### Films that contain silver: work function and surface energy

The table lists work function and surface energy for 15 films that contain silver. All values were calculated with PBEsol in the unnamed code.

```
crystal,crystal structure,film,work function (eV),surface energy (J/m²)
Rb2AgPdF6(100),I4/mmm,6.1 Å,5.4,0.355
Ag6TeO6(11-20),R-3,5.1 Å,5.0,0.518
Li4Ag2PbBi(11-20),R3m,11.8 Å,4.0,0.636
SrAg2(110),Imma,10.1 Å,3.2,0.869
CuAg2Sn(010),P2_1/m,6.9 Å,4.5,0.872
Ag6Au7(10-11),R-3m,9.3 Å,4.7,0.914
Cu2AgSn(001),Cmcm,11.0 Å,4.5,0.966
Zn2Ag(10-10),P6_3/mmc,13.1 Å,4.4,1.068
AgAu3(100),I4/mmm,6.1 Å,5.0,1.200
CoAg(11-20),WC type,6.7 Å,4.4,1.308
Cu2Ag3(101),P4/nmm,11.2 Å,4.4,1.353
ScAgGe(10-10),P-62m,3.9 Å,4.2,1.547
ThAgPO(100),P4/nmm,5.9 Å,3.6,1.609
AlCoAg(100),I4mm,7.2 Å,4.1,2.123
AlAgO2(10-10),R-3m,4.2 Å,5.6,2.344
```

The surface energy ranges from 0.355 J/m² for Rb2AgPdF6(100) to 2.344 J/m² for AlAgO2(10-10). In this table, work function and surface energy show no clear relation.